**Elastic constant C44 and mean nearest-neighbour distance for crystals of space group I-4m2: calculated values**

For 6 crystals of space group I-4m2, we calculated elastic constant C44 and mean nearest-neighbour distance with PBEsol as implemented in Quantum ESPRESSO 7.5, and the results are collected below. Unlike the other columns, the mean atomic mass needs no calculation, since the formula fixes it.

```
crystal,mean atomic mass (u),C44 (GPa),mean nearest-neighbour distance (Å)
GaIn2P3,65.4,48.3,2.458
AlB2As3,45.6,83.7,2.164
AlIn4Sb5,109.5,28.4,2.777
Zn5TeSe2S2,67.7,39.0,2.408
GaIn2As3,87.4,39.0,2.556
GaIn2Sb3,110.8,29.4,2.742
```

Looking at the elastic constant C44, AlB2As3 sits at the top with 83.7 GPa, while AlIn4Sb5 is at the bottom with 28.4 GPa. For most of these crystals, a higher elastic constant C44 goes along with a lower mean atomic mass. The tendency does not hold for GaIn2Sb3 compared with AlIn4Sb5. Although the elastic constant C44 of GaIn2Sb3 is higher, at 29.4 GPa against 28.4 GPa, its mean atomic mass of 110.8 u is higher than the 109.5 u of AlIn4Sb5.